Crystals that contain strontium: c-axis Drude plasma energy and electron–phonon coupling constant

The values of c-axis Drude plasma energy and electron–phonon coupling constant in this table are calculated, not measured. They come from r2SCAN runs in the unnamed code for 10 crystals that contain strontium.

```
crystal            c-axis Drude plasma energy (eV)  electron–phonon coupling λ
SrAg2Ge2 (I4/mmm)                              6.0                        0.38
SrIrGe3 (I4mm)                                 4.7                        0.42
SrZn5 (P6/mmm)                                 6.7                        0.48
SrCuAuGe2 (I-4m2)                              6.7                        0.49
SrMg2InSn (I4mm)                               2.7                        0.21
SrMg2InGe (I4mm)                               2.6                        0.23
SrZnCuGe2 (I-4m2)                              4.1                        0.30
SrGa2Ag3 (P6/mmm)                              6.7                        0.72
SrPdGe3 (I4mm)                                 4.1                        0.52
SrMg2AlIn (I4mm)                               5.0                        0.39
```

Sorting by c-axis Drude plasma energy roughly sorts by electron–phonon coupling constant in the same direction. The match is not exact. SrAg2Ge2 and SrPdGe3 do not fit the tendency. The c-axis Drude plasma energy is 6.0 eV for SrAg2Ge2 and 4.1 eV for SrPdGe3. The electron–phonon coupling constant is 0.38 for SrAg2Ge2 and 0.52 for SrPdGe3, so the electron–phonon coupling constant of SrAg2Ge2 is smaller. The mean electron–phonon coupling constant is 0.28 for the 3 crystals that contain indium. It is 0.47 for the remaining ones.